# Table of crystals of three elements with elastic constant C13, formation energy, elastic constant C33 and bulk modulus

The table holds 16 crystals of three elements. It lists their elastic constant C13, formation energy, elastic constant C33 and bulk modulus. UPET was used to compute these with PET-OMat-S.

| crystal | C13 (GPa) | formation energy (eV/atom) | C33 (GPa) | bulk modulus (GPa) |
|---|---|---|---|---|
| ZrCo6Si6 (P6/mmm) | 111 | -0.5984 | 496.41 | 202.37 |
| CoRuSi2 (P4/mmm) | 147 | -0.4972 | 374.18 | 222.80 |
| Ni3Ag2P (R-3m) | 113 | -0.1119 | 299.50 | 147.53 |
| Al5CoRh4 (P4/m) | 137 | -0.9797 | 283.34 | 185.55 |
| LaRu3Sn2 (P6/mmm) | 102 | -0.1562 | 260.59 | 132.73 |
| Co3Ni3Pt2 (P4mm) | 117 | -0.0764 | 244.32 | 160.87 |
| ZnFeCo2 (P4/mmm) | 138 | -0.0517 | 199.70 | 165.79 |
| FeBC (P6_3mc) | -1 | 0.0702 | 199.03 | 153.14 |
| ThPt2Ge2 (P4/nmm) | 130 | -0.9211 | 185.68 | 143.34 |
| Ag2AuPd (P-6m2) | 82 | -0.0590 | 181.48 | 115.79 |
| Ga5As4N (R3m) | 32 | -0.1770 | 147.44 | 65.67 |
| CeIrAs (P6_3/mmc) | 75 | -1.0126 | 136.57 | 124.68 |
| GeSn3C2 (I-4m2) | 58 | 0.6891 | 110.68 | 77.06 |
| AlIn2As3 (P3m1) | 28 | -0.2916 | 105.17 | 53.33 |
| GaInSb2 (P-4m2) | 30 | -0.1122 | 56.26 | 38.70 |
| LiBeSb (P4/nmm) | 19 | -0.2187 | 54.99 | 37.98 |

No clear link between the formation energy and the elastic constant C13 appears in this table. A similar formation energy does not mean a similar elastic constant C13. Ni3Ag2P and GaInSb2 show this. Their formation energies are -0.1119 eV/atom and -0.1122 eV/atom, their elastic constants C13 113 GPa and 30 GPa.